# Calculated values of band gaps for crystals that contain titanium

We calculate the band gaps of 10 crystals that contain titanium with GLLB-SC in GPAW, and the table below gives the results. A relaxation with PBE provides the crystal structures for these calculations. Unlike the other columns, the mean atomic mass follows directly from the formula.

\begin{tabular}{lrr}
\hline
crystal & band gap (eV) & mean atomic mass (u) \\
\hline
BaTiTe2H2 (Pmm2) & 0.561 & 73.7 \\
Ba2HfTiO6 (Pmm2) & 4.510 & 59.7 \\
Ba2HfTiO6 (P4mm) & 4.651 & 59.7 \\
BaSrTi2O6 (P4/mmm) & 3.739 & 41.7 \\
ZrHfTi2O8 (C2/m) & 4.167 & 41.1 \\
HfTi3O8 (P2) & 4.847 & 37.5 \\
ZrTiO4 (P2\_1) & 4.712 & 33.8 \\
ZrTiO4 (I-4m2) & 4.319 & 33.8 \\
TiSi2O6 (C222) & 6.628 & 22.2 \\
Li4TiO4 (Cmcm) & 7.247 & 15.5 \\
\hline
\end{tabular}

We see mean atomic mass and band gap move in opposite directions in most rows: a crystal with a higher mean atomic mass usually has a smaller band gap. Ba2HfTiO6 (P4mm) and ZrHfTi2O8 go against this tendency. The mean atomic mass of Ba2HfTiO6 (P4mm) is higher (59.7 u against 41.1 u), yet its band gap is larger (4.651 eV against 4.167 eV). The band gap is largest for Li4TiO4, at 7.247 eV, and smallest for BaTiTe2H2, at 0.561 eV.